### Screening of crystals of the Cu3Au type that contain rhodium: Young's modulus and linear thermal expansion coefficient at 300 K

The 11 crystals of the Cu3Au type that contain rhodium considered here were each calculated with PET-OMAD-S, using UPET, and their Young's modulus and linear thermal expansion coefficient at 300 K are collected in the table.

\begin{tabular}{lrr}
\hline
crystal & Young's modulus (GPa) & linear thermal expansion at 300 K (×10⁻⁶/K) \\
\hline
TaRh3 & 382 & 7.2 \\
Rh3Ir & 482 & 7.3 \\
PtRh3 & 408 & 7.8 \\
PdRh3 & 339 & 8.5 \\
HfRh3 & 280 & 8.6 \\
CuRh3 & 271 & 9.6 \\
ScRh3 & 216 & 9.8 \\
Pd3Rh & 192 & 10.8 \\
Cu3Rh & 154 & 14.1 \\
Al3Rh & 135 & 14.4 \\
Ag3Rh & 98 & 14.9 \\
\hline
\end{tabular}

Ag3Rh shows the largest linear thermal expansion coefficient at 300 K in the set, 14.9 ×10⁻⁶/K, while the smallest linear thermal expansion coefficient at 300 K, 7.2 ×10⁻⁶/K, is found for TaRh3. Crystals with a higher Young's modulus tend to have a smaller linear thermal expansion coefficient at 300 K, although the trend is not without exceptions. An exception is Rh3Ir. Its Young's modulus (482 GPa) is higher than that of TaRh3 (382 GPa), yet its linear thermal expansion coefficient at 300 K, 7.3 ×10⁻⁶/K, is larger than the 7.2 ×10⁻⁶/K of TaRh3.